### Table of work function and density of states near the Fermi level for films with (001) faces

For 16 films with (001) faces, the work function and density of states near the Fermi level given here were calculated with PBE, using GPAW.

| crystal | crystal structure | film | work function (eV) | DOS within 0.2 eV of the Fermi level (states/eV per atom) |
|---|---|---|---|---|
| ZrN(001) | rock salt | 11.5 Å | 2.32 | 0.349 |
| Hf2Ta4V3C9(001) | – | 14 Å, Hf at the surface | 3.35 | 0.470 |
| YBi(001) | rock salt | 12.7 Å | 4.00 | 0.143 |
| Ta2VSi6(001) | C222 | 13.0 Å | 4.04 | 0.734 |
| Nb3Mo2B5(001) | – | 8 Å, Mo at the surface | 4.05 | 0.610 |
| Ni3Bi4(001) | C2/m | 11.1 Å | 4.08 | 0.568 |
| TiCu(001) | P4/nmm | 11.8 Å | 4.14 | 1.151 |
| Ga(001) | Cmce | 4.6 Å | 4.26 | 0.466 |
| Ti2Pd3(001) | Cmcm | 9.3 Å | 4.33 | 0.980 |
| Al9Ir2(001) | P2_1/c | 8.7 Å | 4.36 | 0.329 |
| W2Si3Ge(001) | Imma | 8.0 Å | 4.38 | 0.469 |
| InTe(001) | rock salt | 12.6 Å | 4.45 | 0.428 |
| Fe3Ni2(001) | Immm | 6.7 Å | 4.47 | 1.016 |
| Cu(001) | fcc | 16.3 Å | 4.52 | 0.313 |
| Ni4PdSi5(001) | – | 11 Å, Pd at the surface | 4.66 | 0.370 |
| CuSe2(001) | Pnnm | 9.5 Å | 5.09 | 0.593 |

The work function is largest for CuSe2(001) and smallest for ZrN(001), with values of 5.09 eV and 2.32 eV. For the crystals listed, the work function and the density of states near the Fermi level appear to be unrelated in any clear way. InTe(001) and Fe3Ni2(001) differ little in work function (4.45 eV and 4.47 eV) but clearly in density of states near the Fermi level (0.428 states/eV per atom and 1.016 states/eV per atom).